Point defects in crystals that contain titanium and their calculated distance to the site's neighbours and change in volume per atom

This brief covers 8 point defects in crystals that contain titanium. Their distance to the site's neighbours and change in volume per atom, as listed in the table, were calculated with MACE-MPA-0 in MACE.

| crystal | crystal structure | defect | mean distance to neighbours (Å) | change in volume (%) |
|---|---|---|---|---|
| TiNb2C3 | P-3m1 | 8.33% N | 2.266 | -0.374 |
| Ti2CdNiO6 | R3 | Ag-doped, cell of 40 atoms | 2.376 | 0.106 |
| TiAu2 | I4/mmm | 20% Ta | 2.857 | 0.201 |
| ZrHfTiN3 | Imm2 | C-doped, cell of 30 atoms | 2.219 | 0.236 |
| BaSrTi2O6 | Amm2 | 16.7% N | 1.972 | 0.464 |
| TiAl | P4/mmm | 6.25% Zr | 2.896 | 1.238 |
| Ti3AlC | Pm-3m | Zr-doped, cell of 40 atoms | 2.179 | 1.305 |
| TiTaO4 | Cmmm | Bi-doped, −1% biaxial strain in the (100) plane, cell of 24 atoms | 2.272 | 2.469 |

No clear relation between change in volume per atom and distance to the site's neighbours is evident in this table. For the 3 crystals that contain oxygen, the distance to the site's neighbours averages 2.207 Å. The remaining crystals average 2.483 Å. In terms of distance to the site's neighbours, TiAl with 6.25% Zr (2.896 Å) and BaSrTi2O6 with 16.7% N (1.972 Å) mark the two ends of the range.